## Results on maximum atomic spin moment and gap between filled and empty levels for point defects in crystals that contain sodium

Listed here are 9 point defects in crystals that contain sodium with their maximum atomic spin moment and gap between filled and empty levels, each obtained from an HSE06 calculation in VASP 6.6.1. As input, the calculations used structures previously relaxed with r2SCAN.

| crystal | crystal structure | defect | max. spin moment of an atom (μB) | gap between filled and empty levels (eV) |
|---|---|---|---|---|
| Na3BiO4 | P2/c | Sn-doped, cell of 32 atoms | 0.42 | 1.675 |
| NaHS | P2_1/m | H interstitial, cell of 37 atoms | 0.31 | 1.483 |
| Na3AgS2 | Ibam | S-on-Ag antisite, cell of 24 atoms | 0.31 | 1.014 |
| Na6BrClO2 | Fm-3m | Na vacancy, cell of 39 atoms | 0.42 | 0.633 |
| NaAgCl2 | P3m1 | 11.1% Cd | 0.36 | 0.596 |
| NaSi2N3 | Cmc2_1 | 16.7% Cd | 0.33 | 0.538 |
| Na3ClO | Pm-3m | Te-doped, cell of 40 atoms | 0.28 | 0.459 |
| NaYS2 | R-3m | Y vacancy, cell of 27 atoms | 0.29 | 0.000 |
| Na2MgC2O6 | R-3 | Ga-doped, cell of 44 atoms | 0.18 | 0.000 |

Where the gap between filled and empty levels is larger, the maximum atomic spin moment is usually larger too. Against this trend, the H interstitial in NaHS has a larger gap between filled and empty levels than NaAgCl2 with 11.1% Cd (1.483 eV and 0.596 eV), but its maximum atomic spin moment of 0.31 μB is smaller than the 0.36 μB of NaAgCl2 with 11.1% Cd.